Calculated substitution energy and change in volume per atom across bismuth-doped crystals

We compute the substitution energy and change in volume per atom of 18 bismuth-doped crystals with PBEsol, using VASP, and collect the results in the table.

```
crystal	crystal structure	defect	substitution energy (eV)	change in volume (%)
NiSb2O4	P4_2/mbc	Bi-doped, cell of 28 atoms	0.4	0.186
MnCuSb	I-4m2	Bi-doped, cell of 24 atoms	0.6	1.123
Sn2TeSe	R-3m	Bi-doped, cell of 28 atoms	0.7	0.233
SiSn2C	P-4m2	Bi-doped, cell of 32 atoms	1.1	1.234
Sn4TeS7	R3m	Bi-doped, cell of 24 atoms	1.1	1.385
Nb4Co4Sn3Pb	P-43m	Bi-doped, cell of 24 atoms	1.3	0.799
Si	diamond	Bi-doped, cell of 32 atoms	1.5	2.010
Si4Ge	R-3m	Bi-doped, cell of 30 atoms	1.6	1.913
ZnCd3TeSe3	P3m1	Bi-doped, cell of 32 atoms	1.8	0.388
BeTe	wurtzite	Bi-doped, cell of 36 atoms	2.3	0.183
ZnCdSe2	P3m1	Bi-doped, cell of 32 atoms	2.6	1.622
TaSiC2	P3m1	Bi-doped, cell of 36 atoms	3.0	3.297
Si2GeSnO8	Pm	Bi-doped, cell of 48 atoms	3.9	1.794
SrSc2O4	Cmcm	Bi-doped, cell of 42 atoms	6.5	2.573
TaNb2N3	P-6m2	Bi-doped, +1.5% biaxial strain in the (0001) plane, cell of 24 atoms	6.7	1.817
TaNbN2	P-6m2	Bi-doped, cell of 48 atoms	6.9	1.662
TaNb2C3	P2/m	Bi-doped, cell of 24 atoms	7.4	3.799
SrTiO3	P4/mmm	Bi-doped, −0.75% biaxial strain in the (001) plane, cell of 40 atoms	9.3	2.026
```

Where the change in volume per atom is larger, the substitution energy is usually higher too. Bi-doped SiSn2C and Bi-doped BeTe run against this tendency: Bi-doped SiSn2C has the larger change in volume per atom of the two (1.234 % against 0.183 %), yet its substitution energy, 1.1 eV, is lower than that of Bi-doped BeTe, 2.3 eV. The change in volume per atom ranges from 0.183 % for Bi-doped BeTe to 3.799 % for Bi-doped TaNb2C3. All defects here carry no charge. Their energies assume that atoms are exchanged with the pure elements.